Using SevenNet 0.13.0 with SevenNet-0, we calculated the density and lattice parameter a of 15 crystals of space group Pm-3m that contain carbon, and the results are collected in the table. Values of mean atomic mass follow from the formula alone.

| crystal | mean atomic mass (u) | density (g/cm³) | a (Å) |
|---|---|---|---|
| HfTa3C4 | 96.2 | 13.88 | 4.5149 |
| Hf4CN3 | 96.0 | 13.42 | 4.5639 |
| ZrHf3C4 | 84.3 | 11.01 | 4.6686 |
| TaNb3C4 | 63.5 | 9.26 | 4.4990 |
| Co3SnC | 61.5 | 9.01 | 3.8419 |
| ScRu3C | 72.0 | 8.77 | 4.0862 |
| Gd3SnC | 120.5 | 8.24 | 4.9524 |
| Gd3ZnC | 109.8 | 7.60 | 4.9321 |
| Ti3TaC4 | 46.6 | 7.38 | 4.3761 |
| AlCo3C | 43.2 | 6.95 | 3.7222 |
| Zr4CN3 | 52.4 | 6.94 | 4.6446 |
| Mn3ZnC | 48.4 | 6.91 | 3.8753 |
| Zr3VC4 | 46.6 | 6.26 | 4.6225 |
| Mn3AlC | 40.8 | 6.13 | 3.8077 |
| Ti4C3N | 30.2 | 5.01 | 4.3097 |

Across the table, mean atomic mass mostly increases along with lattice parameter a, so a larger lattice parameter a tends to mean a higher mean atomic mass. For Zr3VC4 (lattice parameter a 4.6225 Å, mean atomic mass 46.6 u) and ScRu3C (lattice parameter a 4.0862 Å, mean atomic mass 72.0 u), the tendency fails: the larger lattice parameter a belongs to Zr3VC4, yet its mean atomic mass is lower. Similar lattice parameter a need not mean similar mean atomic mass: ZrHf3C4 (4.6686 Å, 84.3 u) and Zr3VC4 (4.6225 Å, 46.6 u) show this. Of the entries, 3 contain zirconium. Their mean lattice parameter a is 4.6452 Å, against 4.2901 Å for the remainder.